**Table of point defects in crystals that contain carbon: change in volume per atom, density of states near the Fermi level and distance to the site's neighbours**

Below, the change in volume per atom, density of states near the Fermi level and distance to the site's neighbours of 14 point defects in crystals that contain carbon are shown. These values were obtained from PBEsol calculations in VASP.

```
crystal,crystal structure,defect,change in volume (%),DOS within 0.4 eV of the Fermi level (states/eV per atom),mean distance to neighbours (Å)
TaNbC2,P-6m2,"V-doped, cell of 36 atoms",-0.986,0.746,2.202
Ti3Mo3Si2C4,P3m1,11.1% Hf,1.167,0.467,2.210
VSiC2,R3m,"Fe-doped, cell of 28 atoms",-0.747,0.463,1.928
TaNbVC3,P3m1,"Mo-doped, cell of 24 atoms",1.200,0.393,2.164
TaNbCN,P3m1,25% Zr,1.693,0.392,2.256
CrWCN,Pmm2,12.5% V,0.419,0.374,2.097
Zr3CN2,P-3m1,"Hf-doped, cell of 24 atoms",-0.353,0.301,2.286
ZrNbC2,R-3m,"Ta-doped, cell of 28 atoms",-0.030,0.294,2.231
TiTa3C4,C2/m,12.5% S,5.503,0.286,2.426
Si8GeC3,P3m1,"P-doped, cell of 36 atoms",4.058,0.223,2.333
NbSi3C4,P3m1,25% N,3.707,0.219,2.119
Hf3C2N,I4/mmm,"W-doped, cell of 30 atoms",-1.075,0.199,2.267
ZrHfC2,R-3m,"P-doped, cell of 28 atoms",2.940,0.163,2.463
LiCdC12,P6/mmm,"Hg-doped, cell of 56 atoms",-0.221,0.130,3.730
```

On the whole, the distance to the site's neighbours is smaller in crystals whose density of states near the Fermi level is higher. The trend is not without exceptions. One exception is TaNbCN with 25% Zr compared with NbSi3C4 with 25% N: TaNbCN with 25% Zr has the higher density of states near the Fermi level of the two (0.392 states/eV per atom against 0.219 states/eV per atom), yet its distance to the site's neighbours is larger (2.256 Å against 2.119 Å). Ti3Mo3Si2C4 with 11.1% Hf and CrWCN with 12.5% V form a further exception. Density of states near the Fermi level: 0.467 states/eV per atom for Ti3Mo3Si2C4 with 11.1% Hf, 0.374 states/eV per atom for CrWCN with 12.5% V. So the higher density of states near the Fermi level belongs to Ti3Mo3Si2C4 with 11.1% Hf. Distance to the site's neighbours: 2.210 Å for Ti3Mo3Si2C4 with 11.1% Hf, 2.097 Å for CrWCN with 12.5% V. Against the tendency, the distance to the site's neighbours of Ti3Mo3Si2C4 with 11.1% Hf is larger.